Calculated distance to the site's neighbours, change in volume per atom and maximum gap near the Fermi level for point defects in crystals that contain tellurium

This table lists distance to the site's neighbours, change in volume per atom and maximum gap near the Fermi level for 11 point defects in crystals that contain tellurium, all calculated with PBEsol in VASP.

```
crystal      crystal structure                                              defect  mean distance to neighbours (Å)  change in volume (%)  max. gap near the Fermi level (eV)
Mg2Cd4TeSe5               P3m1                          Zn-doped, cell of 48 atoms                            2.544                −0.630                                 0.2
ZnTe                    P6_422                                            8.33% Bi                            2.673                 0.507                                 0.2
MgZn3Hg2Te6                 Cm                                            8.33% As                            2.529                −2.182                                 0.3
HgTe                    P3_121                          Se-doped, cell of 24 atoms                            2.812                −1.174                                 0.3
PbTe                 rock salt                                            6.25% Sb                            3.125                −0.597                                 0.4
Zn3CdTe2Se2                 Pm                           P-doped, cell of 32 atoms                            2.347                −1.190                                 0.7
MgZnTe2                   P3m1  11.1% In, −0.8% biaxial strain in the (0001) plane                            2.896                 0.984                                 1.0
Zn5TeSe2S2               I-4m2                                              10% Al                            2.310                 1.121                                 1.0
MgZn2Te3                  P3m1                          Ag-doped, cell of 24 atoms                            2.717                −1.045                                 1.1
Zn5CdTe6                    Cm                                              20% Li                            2.666                −0.282                                 1.1
Mg8TeSeS6                   Cm                                            12.5% Al                            2.362                −1.095                                 1.2
```

The range of change in volume per atom runs from −2.182 % for MgZn3Hg2Te6 with 8.33% As up to 1.121 % for Zn5TeSe2S2 with 10% Al. If you try to line up change in volume per atom against distance to the site's neighbours here, no pattern really shows up.